## Table of crystals that contain chromium with elastic constant C13, elastic constant C33, elastic constant C11 and mean nearest-neighbour distance

The following table holds calculated elastic constant C13, elastic constant C33, elastic constant C11 and mean nearest-neighbour distance for 9 crystals that contain chromium. The chgnet package was used with CHGNet 0.3.0 for all of them.

```
crystal          C13 (GPa)  C33 (GPa)  C11 (GPa)  mean nearest-neighbour distance (Å)
CrSO6 (P4/mmm)       -18.5     339.48        347                                 1.68
NaCrS2 (P-3m1)        24.6      58.54         68                                 2.54
CrReO6 (P4/mmm)       25.5     318.79        448                                 1.86
CrMoO6 (P4/mmm)       28.1     383.18        252                                 1.85
LiCrS2 (P-3m1)        37.1      86.93        108                                 2.47
LuCrFeO4 (R3m)        80.0     178.18        181                                 2.05
CrIn6O12 (R-3)        88.9     161.57        132                                 2.03
Cr3NiO6 (R3)         103.0     167.35        219                                 1.98
CrB2 (P6/mmm)        114.9     181.84        290                                 1.90
```

The elastic constant C11 and the mean nearest-neighbour distance tend to move in opposite directions. There may be exceptions. Compare CrReO6 with CrSO6. CrReO6 has an elastic constant C11 of 448 GPa, CrSO6 one of 347 GPa. Still, CrReO6 has a larger mean nearest-neighbour distance, with 1.86 Å against 1.68 Å. The elastic constant C11 ranges from 68 GPa for NaCrS2 to 448 GPa for CrReO6.